# Net spin moments per atom for a set of crystals that contain aluminium

Listed below are 7 crystals that contain aluminium with their net spin moments per atom. The values were calculated in GPAW at the PBEsol level. Unlike the other columns, the mean atomic mass followed directly from the chemical formula.

```
crystal      structure  mean atomic mass (u)  net moment per atom (μB)
MnAlCd2        Heusler                  76.7                      0.88
Al4Co2NiIr        Pmmm                  59.6                      0.07
AlGaNi6         P4/mmm                  56.1                      0.18
ZrMn6Al3As3      P-6m2                  55.9                      0.88
ZnAlFe2Co4      P4/mmm                  55.0                      1.15
AlFe2           P6/mmm                  46.2                      0.00
Al2Co        CdI2 type                  37.6                      0.14
```

The calculated net spin moment per atom was largest for ZnAlFe2Co4 (1.15 μB) and smallest for AlFe2 (0.00 μB). The net spin moment per atom and the mean atomic mass appeared unrelated across the table.